The table listed the density, electron mean free path at 300 K, density of states near the Fermi level and phonon-limited resistivity at 300 K of 7 crystals that contain boron, calculated with PBEsol in the unnamed code.

```
crystal  structure  density (g/cm³)  electron mean free path at 300 K (nm)  DOS within 0.2 eV of the Fermi level (states/eV per atom)  resistivity from phonons at 300 K (μΩ cm)
LaB6         Pm-3m            4.803                                  24.28                                                        0.1                                        6.9
NbB2      I4_1/amd            6.979                                   7.85                                                        0.3                                        8.4
VB            Cmcm            5.792                                  15.40                                                        0.3                                        9.1
LuB2        P6/mmm           10.018                                  11.72                                                        0.3                                        9.5
Pt2B          Pnnm           17.245                                  10.75                                                        0.2                                       12.9
Hf4BN3       Pm-3m           13.394                                   7.50                                                        0.3                                       17.8
LaRh3B2     P6/mmm            9.722                                   5.14                                                        0.5                                       28.8
```

Of the crystals listed, Pt2B had the highest density, 17.245 g/cm³, and LaB6 had the lowest density, 4.803 g/cm³. The table showed a tendency for crystals of higher phonon-limited resistivity at 300 K to have a higher density. Not every crystal followed this tendency. LaRh3B2, with a phonon-limited resistivity at 300 K of 28.8 μΩ cm, had a higher phonon-limited resistivity at 300 K than Pt2B (12.9 μΩ cm), yet its density of 9.722 g/cm³ was lower than the 17.245 g/cm³ of Pt2B.